## Table of mean nearest-neighbour distance, maximum zone-centre phonon frequency without LO shift, formation energy and effective electron mass for crystals that contain lithium

For 11 crystals that contain lithium we computed the mean nearest-neighbour distance, maximum zone-centre phonon frequency without LO shift, formation energy and effective electron mass with r2SCAN in the unnamed plane-wave code, and the results are collected in the table.

\begin{tabular}{lrrrrr}
\hline
crystal & structure & mean nearest-neighbour distance (Å) & max. phonon at Γ, no LO shift (cm⁻¹) & formation energy (eV/atom) & electron mass (mₑ) \\
\hline
KLiTa2O6 & R32 & 2.08 & 943.00 & -2.86 & 0.51 \\
Li2ScAlO4 & P-3m1 & 1.83 & 954.43 & -2.84 & 0.51 \\
Li2YInO4 & I-4m2 & 2.20 & 532.61 & -2.53 & 0.41 \\
LiInO2 & P6\_3/mmc & 1.88 & 917.21 & -1.83 & 0.33 \\
LiAlS2 & I-42d & 2.30 & 440.90 & -1.49 & 0.43 \\
LiH2ClO & Cmcm & 1.43 & 3521.05 & -1.48 & 0.47 \\
KNa2LiO2 & I4mm & 2.12 & 878.28 & -1.39 & 0.42 \\
LiBiO3 & R-3 & 2.09 & 562.91 & -1.29 & 0.39 \\
Li2ZnSiSe2S2 & C2 & 2.27 & 511.75 & -1.07 & 0.25 \\
LiGaSe2 & I-42d & 2.45 & 339.75 & -1.06 & 0.28 \\
LiCuS & P6\_3/mmc & 2.42 & 361.61 & -0.81 & 0.21 \\
\hline
\end{tabular}

If you compare two crystals from the table, the one with the larger effective electron mass usually has the lower formation energy. Compare LiH2ClO with Li2YInO4. Although LiH2ClO has a larger effective electron mass (0.47 mₑ versus 0.41 mₑ), its formation energy is higher (-1.48 eV/atom versus -2.53 eV/atom). The 7 crystals that contain oxygen have a mean effective electron mass of 0.43 mₑ, the others one of 0.29 mₑ.